We start with 12 crystals that contain oxygen. Their shear modulus and density of states near the Fermi level were calculated with PBE in SIESTA 5.4.2, and the table shows the results.

```
crystal                    shear modulus (GPa)  DOS within 0.2 eV of the Fermi level (states/eV per atom)
CaCuO2 (P4/mmm)                          65.68                                                       0.19
NaPbO2 (P4/mmm)                          52.83                                                       0.20
CdCuO2 (P-4m2)                           35.47                                                       0.26
AlInO3 (cubic perovskite)                89.16                                                       0.27
LiWO3 (R-3c)                             90.61                                                       0.27
TiInO3 (cubic perovskite)                70.51                                                       0.27
LiOsO3 (R-3c)                            88.03                                                       0.54
NbO2 (P4_2/mnm)                          94.10                                                       0.54
CuO (P4_2/mmc)                           16.35                                                       0.54
HfWO4 (P4/mmm)                          112.51                                                       0.78
NaCdO2 (P4/mmm)                          40.95                                                       1.16
CuO (zinc blende)                        14.63                                                       1.21
```

If you compare the shear modulus with the density of states near the Fermi level crystal by crystal, no clear trend appears. The shear modulus ranges from 14.63 GPa for CuO (zinc blende) up to 112.51 GPa for HfWO4. If we separate out the 4 crystals that contain copper, their shear modulus averages 33.03 GPa, against 79.84 GPa for the others.